# Volume per atom, formation energy and bulk modulus for crystals that contain magnesium

For this exercise, 7 crystals that contain magnesium were calculated with MACE-MPA-0 in MACE, and the table gives their volume per atom, formation energy and bulk modulus. No calculation is needed for the mean atomic mass, which is determined by the formula alone.

\begin{tabular}{lrrrrr}
\hline
crystal & structure & mean atomic mass (u) & volume per atom (Å³) & formation energy (eV/atom) & bulk modulus (GPa) \\
\hline
Mg4Ni3 & C2/m & 39.04 & 16.3 & -0.0576 & 67.68 \\
Mg3Zn2O5 & Immm & 28.37 & 9.9 & -2.2733 & 159.27 \\
MgGa2O4 & spinel & 32.54 & 10.8 & -2.2866 & 159.42 \\
MgCdO2 & Cm & 42.18 & 14.4 & -1.9320 & 93.86 \\
Mg2TiSiO6 & Cm & 22.06 & 10.1 & -2.8678 & 151.99 \\
MgZn5O6 & P3m1 & 37.27 & 12.4 & -1.7711 & 129.45 \\
CaMgSi2O6 & R-3 & 21.65 & 11.5 & -2.9188 & 125.85 \\
\hline
\end{tabular}

Looking down the bulk modulus column, the largest value belongs to MgGa2O4 (159.42 GPa) and the smallest to Mg4Ni3 (67.68 GPa). Crystals with a larger volume per atom mostly have a lower bulk modulus. Not every pair follows this. Although MgGa2O4 has a larger volume per atom than Mg3Zn2O5 (10.8 Å³ against 9.9 Å³), its bulk modulus is higher (159.42 GPa against 159.27 GPa).